### The outward shift of the neighbours, maximum shift of a host atom and defect formation energy of point defects in crystals that contain aluminium

The table lists the calculated outward shift of the neighbours, maximum shift of a host atom and defect formation energy of 10 point defects in crystals that contain aluminium, obtained at the PET-OMat-S level with UPET 0.3.1.

```
crystal     crystal structure                                                                        defect  mean outward shift of neighbours (Å)  max. shift of a host atom (Å)  defect formation energy (eV)
ScAl3N4                 Pm-3m                                           Al-on-Sc antisite, cell of 32 atoms                                 -0.08                           0.08                        -0.044
Al3SbAsP                 P3m1                                            As-on-P antisite, cell of 24 atoms                                  0.06                           0.07                         0.156
Al4As3P                  Pmm2                                            As-on-P antisite, cell of 32 atoms                                  0.07                           0.07                         0.279
Al2GaInSb4               P3m1                                                  In vacancy, cell of 31 atoms                                 -0.39                           0.43                         1.839
Al5SbAs2P2               Imm2                            Sb-on-Al antisite (next to 4 As), cell of 30 atoms                                  0.28                           0.29                         2.440
Sc2AlInN4                Pmm2  In-on-Al antisite, −1.6% biaxial strain in the (001) plane, cell of 32 atoms                                  0.13                           0.16                         2.903
AlInCu2O4               P-3m1                                           In-on-Al antisite, cell of 32 atoms                                  0.16                           0.17                         3.249
Ti2AlNi2P                 R3m                                   Ti vacancy (10-fold site), cell of 23 atoms                                 -0.02                           0.27                         3.336
GaAlAs2                  P3m1                                    As vacancy (site 4 of 6), cell of 47 atoms                                 -0.17                           0.49                         3.507
Al2InN3                  P3m1                                    Al vacancy (site 3 of 4), cell of 35 atoms                                  0.40                           0.47                         8.000
```

The defect formation energy ranged from -0.044 eV for the Al-on-Sc antisite in ScAl3N4 to 8.000 eV for the Al vacancy in Al2InN3. Where the maximum shift of a host atom was larger, the defect formation energy was usually higher too. Not every pair followed this tendency. The In vacancy in Al2GaInSb4 had the larger maximum shift of a host atom (0.43 Å against 0.17 Å for the In-on-Al antisite in AlInCu2O4), yet its defect formation energy was lower: 1.839 eV against 3.249 eV.

The energies given were for neutral defects, measured against the pure elements as the source and sink of atoms.